### Crystals of space group I-4 that contain tellurium: minimum direct gaps from calculation

Listed here are 6 crystals of space group I-4 that contain tellurium together with their minimum direct gaps, which were obtained from GLLB-SC calculations in GPAW. Prior to computing the properties, each structure was relaxed with PBE. Unlike the other columns, the mean atomic mass comes from the formula alone, not from the calculations.

| crystal | mean atomic mass (u) | minimum direct gap (eV) |
|---|---|---|
| Ga2HgTe4 | 121 | 1.2 |
| ZnIn2Te4 | 115 | 1.5 |
| Zn4TeSe2S | 72 | 2.1 |
| Al2CdTe4 | 97 | 2.7 |
| Ga2CdTe4 | 109 | 1.8 |
| MgZnCd2Te4 | 103 | 2.0 |

The smallest minimum direct gap is found for Ga2HgTe4 (1.2 eV), the largest minimum direct gap for Al2CdTe4 (2.7 eV). Moving to entries with a larger minimum direct gap, one usually finds that the mean atomic mass is lower.

This does not hold for Al2CdTe4 compared with Zn4TeSe2S. With a larger minimum direct gap, 2.7 eV versus 2.1 eV, Al2CdTe4 nonetheless has a higher mean atomic mass, 97 u versus 72 u. A mean minimum direct gap of 2.2 eV is found for the 3 entries that contain cadmium, while the remaining entries give 1.6 eV.